### Calculated minimum optical phonon frequency, effective hole mass and effective electron mass for crystals that contain aluminium

This table covers 6 crystals that contain aluminium. It gives their minimum optical phonon frequency, effective hole mass and effective electron mass, calculated with RPBE. The program was SIESTA.

```
crystal          min. optical phonon at Γ (cm⁻¹)  hole mass (mₑ)  electron mass (mₑ)
AlInAs2 (R3m)                               58.5             0.1               0.030
Al3Sb2As (Imm2)                             69.1             0.2               0.093
Al2SbAs (P-4m2)                             81.0             0.2               0.110
Al3SbAs2 (P3m1)                             56.7             0.2               0.091
AlGaInP3 (P3m1)                             61.7             0.3               0.108
ScAlO3 (C2/m)                              113.5             2.4               1.465
```

ScAlO3 has the highest minimum optical phonon frequency in the table, 113.5 cm⁻¹. Al3SbAs2 has the lowest minimum optical phonon frequency, 56.7 cm⁻¹. The minimum optical phonon frequency and the effective electron mass tend to rise together. A higher minimum optical phonon frequency usually comes with a larger effective electron mass. An exception: AlInAs2 has a higher minimum optical phonon frequency than Al3SbAs2 (58.5 cm⁻¹ against 56.7 cm⁻¹). Its effective electron mass is smaller all the same (0.030 mₑ against 0.091 mₑ).